### Volume per atom, Debye temperature and density for a set of crystals that contain lead

Values of volume per atom, Debye temperature and density for 11 crystals that contain lead are given below. They were calculated with tblite 0.8.0 at the GFN1-xTB level.

```
crystal             volume per atom (Å³)  elastic Debye temperature (K)  density (g/cm³)
Si9Ge2PbC12 (P3m1)                 11.80                         768.29            4.394
Si7PbC8 (F-43m)                    11.86                         762.90            4.374
Si5PbC6 (P31m)                     12.05                         709.78            4.819
Si5PbC6 (P3m1)                     12.16                         708.83            4.777
Si3Ge2PbC6 (P31m)                  12.40                         619.96            5.679
Si3Ge3PbC (P3m1)                   21.61                         324.00            5.008
Si2Ge4SnPb (Cm)                    26.19                         259.25            5.331
Ge9Pb (Imm2)                       25.73                         258.31            5.556
Ge15Pb (P3m1)                      25.23                         255.04            5.333
Ge11Pb (P3m1)                      25.55                         243.15            5.449
Si6SnPb (R3m)                      24.65                         204.80            4.164
```

- The Debye temperature ranges from 204.80 K for Si6SnPb to 768.29 K for Si9Ge2PbC12.
- A larger volume per atom tends to go with a lower Debye temperature. This is a tendency, not a strict rule.
- Compare Si2Ge4SnPb with Si6SnPb. The volume per atom is 26.19 Å³ for Si2Ge4SnPb and 24.65 Å³ for Si6SnPb. The Debye temperature is 259.25 K for Si2Ge4SnPb and 204.80 K for Si6SnPb, so Si2Ge4SnPb has the higher Debye temperature despite its larger volume per atom.
- Averaged over the 6 crystals that contain carbon, the Debye temperature is 648.96 K. Over the remaining crystals it is 244.11 K.

The calculations say nothing about whether each crystal can be made. Some of them exist only on paper.